We ran HSE06@PBE calculations in GPAW on 8 crystals that contain gallium and collected their band gaps in the table below. Keep in mind that the geometries were taken from a PBE relaxation done beforehand. Keep in mind that the mean atomic mass is fixed by the formula and is not an output of the calculations.

```
crystal     structure  mean atomic mass (u)  band gap (eV)
YGaIn2O6           R3                 48.43           3.43
AlGa2InP4        P222                 50.64           2.09
Ga5SbP4          Imm2                 59.43           1.24
GaSb2P3          P3m1                 67.69           0.56
LaGa3B4O12        R32                 29.17           6.09
Al4Ga3As6P         Cm                 56.97           1.93
Ga3InN4            Cm                 47.50           1.95
GaB2As3          Imm2                 52.68           1.18
```

Of all the entries, LaGa3B4O12 has the largest band gap, at 6.09 eV, and GaSb2P3 has the smallest, at 0.56 eV. Crystals with a larger band gap tend to have a lower mean atomic mass, though this is a tendency and not a strict rule. Take YGaIn2O6 (band gap 3.43 eV, mean atomic mass 48.43 u) and Ga3InN4 (band gap 1.95 eV, mean atomic mass 47.50 u). The first has the larger band gap, but its mean atomic mass is higher, which goes against the trend. Split the table in two: the 4 crystals that contain phosphorus average 1.46 eV in band gap, and the rest average 3.16 eV.